Computed band gap and mean nearest-neighbour distance of crystals that contain arsenic

The band gap and mean nearest-neighbour distance of 8 crystals that contain arsenic were calculated with r2SCAN in VASP and are gathered in the table that follows. The column of mean atomic masses is derived from the formulas and is independent of the calculations.

<table>
<tr><th>crystal</th><th>structure</th><th>mean atomic mass (u)</th><th>band gap (eV)</th><th>mean nearest-neighbour distance (Å)</th></tr>
<tr><td>Cd2AsI</td><td>R3m</td><td>107</td><td>0.2</td><td>2.6791</td></tr>
<tr><td>CsLaNi4As4</td><td>C2/m</td><td>81</td><td>0.0</td><td>2.5141</td></tr>
<tr><td>Ga6Sb3AsP2</td><td>Pm</td><td>77</td><td>0.0</td><td>2.4700</td></tr>
<tr><td>Al2Ga5As4P3</td><td>R3m</td><td>57</td><td>1.5</td><td>2.3982</td></tr>
<tr><td>Mo2AsC</td><td>Pmm2</td><td>70</td><td>0.0</td><td>2.3344</td></tr>
<tr><td>Cu4As2Se</td><td>P-6m2</td><td>69</td><td>0.0</td><td>2.3283</td></tr>
<tr><td>Ag6AsPS6</td><td>R3</td><td>68</td><td>1.4</td><td>2.3078</td></tr>
<tr><td>Ag3AsO4</td><td>R3c</td><td>58</td><td>0.4</td><td>1.9147</td></tr>
</table>

The mean nearest-neighbour distance and the mean atomic mass move largely in step, and a higher mean atomic mass is found mostly among the crystals whose mean nearest-neighbour distance is larger. Among the crystals that break the pattern are Al2Ga5As4P3 and Cu4As2Se, where a larger mean nearest-neighbour distance for Al2Ga5As4P3 (2.3982 Å against 2.3283 Å) goes with a lower mean atomic mass (57 u against 69 u). The mean nearest-neighbour distance ranges from 1.9147 Å for Ag3AsO4 to 2.6791 Å for Cd2AsI.